**Computed mean nearest-neighbour distance, density, net spin moment per atom and formation energy of crystals that contain hafnium**

Gathered in the table are 8 crystals that contain hafnium, together with their mean nearest-neighbour distance, density, net spin moment per atom and formation energy as calculated with VASP 6.6.1 using PBE.

| crystal | structure | mean nearest-neighbour distance (Å) | density (g/cm³) | net moment per atom (μB) | formation energy (eV/atom) |
|---|---|---|---|---|---|
| HfTiNb2O8 | C222 | 2.02 | 5.65 | 0.10 | -2.90 |
| SrHfFe2O6 | R3 | 2.02 | 6.51 | 0.00 | -2.26 |
| ZrHfVO6 | P3m1 | 2.11 | 7.42 | 0.11 | -2.93 |
| HfTi2TaO8 | P-4m2 | 1.98 | 7.61 | 0.08 | -2.96 |
| HfRuSn2O6 | C2/m | 2.10 | 7.74 | 0.20 | -1.70 |
| HfCrN2 | Imm2 | 2.14 | 10.14 | 0.51 | -0.94 |
| HfFe2 | cubic Laves | 2.61 | 11.33 | 1.07 | -0.35 |
| Hf3TaFe8 | P3m1 | 2.57 | 11.62 | 0.99 | -0.29 |

Of the crystals in the table, HfFe2 has the largest mean nearest-neighbour distance, at 2.61 Å, while HfTi2TaO8 has the smallest, at 1.98 Å. The data suggest that the mean nearest-neighbour distance is generally larger in crystals whose net spin moment per atom is larger. A counterexample is provided by HfTi2TaO8, whose net spin moment per atom is larger than that of SrHfFe2O6 (0.08 μB against 0.00 μB) while its mean nearest-neighbour distance is smaller (1.98 Å against 2.02 Å).

Some of the crystals considered here exist only on paper, and calculations of this kind do not reveal whether all of them can be made.